Here are 6 point defects in crystals that contain titanium. For each I give the maximum atomic spin moment and density of states near the Fermi level as I calculated them at the r2SCAN level with the unnamed code.

| crystal | crystal structure | defect | max. spin moment of an atom (μB) | DOS within 0.4 eV of the Fermi level (states/eV per atom) |
|---|---|---|---|---|
| TiCo | CsCl type | close pair of Fe dopants, cell of 32 atoms | 1.43 | 0.58 |
| TiNbCN | P-6m2 | 16.7% Mn | 3.12 | 0.46 |
| Ti2O | CdI2 type | Mn-doped, cell of 27 atoms | 3.72 | 0.41 |
| TiN | rock salt | Cr-doped, cell of 32 atoms | 2.35 | 0.40 |
| ZrTi2CrN4 | Cm | Ru-doped, cell of 32 atoms | 2.20 | 0.37 |
| TiCoF6 | Fm-3m | Co vacancy, cell of 31 atoms | 2.98 | 0.26 |

As far as I can tell, knowing the maximum atomic spin moment of a crystal in this set tells you little about its density of states near the Fermi level. The density of states near the Fermi level ranges from 0.26 states/eV per atom for the Co vacancy in TiCoF6 up to 0.58 states/eV per atom for TiCo (close pair of Fe dopants).